The values in the following table are the electron affinity and band gap of 15 films with (11-20) faces. I obtained them from PBEsol calculations carried out in Quantum ESPRESSO.

```
crystal	crystal structure	film	electron affinity (eV)	band gap (eV)
Ca2SbCl(11-20)	P3m1	9.2 Å	2.79	1.30
GaAlP2(11-20)	P3m1	11.5 Å	4.15	1.43
MgZn2P2(11-20)	P-3m1	5.9 Å	4.35	0.57
Al3GaO6(11-20)	R-3	4.8 Å	4.02	2.91
Si2GeSn(11-20)	P3m1	4.1 Å, H-capped	3.03	2.44
MgCdTe2(11-20)	P3m1	9.1 Å	3.61	2.05
MgO(11-20)	wurtzite	9.9 Å	2.57	3.15
HgGeSb2(11-20)	R3m	4.5 Å	4.41	0.43
Ga3In2As5(11-20)	R3m	6.2 Å	4.72	0.28
ZnSe(11-20)	wurtzite	7.9 Å	3.69	2.16
Al2GaN3(11-20)	P3m1	9.4 Å	3.50	2.23
GaN(11-20)	wurtzite	14.3 Å	4.11	1.83
ScAl3N4(11-20)	P3m1	8.0 Å	2.49	2.54
CdHgSeS(11-20)	R3m	6.4 Å	4.47	1.08
GeSnPbC(11-20)	P3m1	8.1 Å	4.14	0.38
```

I find the largest band gap for MgO(11-20) and the smallest for Ga3In2As5(11-20), at 3.15 eV and 0.28 eV respectively. Where one crystal has a larger electron affinity than another, its band gap is usually smaller. Al3GaO6(11-20) has a larger electron affinity than Ca2SbCl(11-20) (4.02 eV against 2.79 eV), yet its band gap is larger: 2.91 eV against 1.30 eV. The 4 crystals that contain aluminium have a mean band gap of 2.28 eV. The others average 1.42 eV.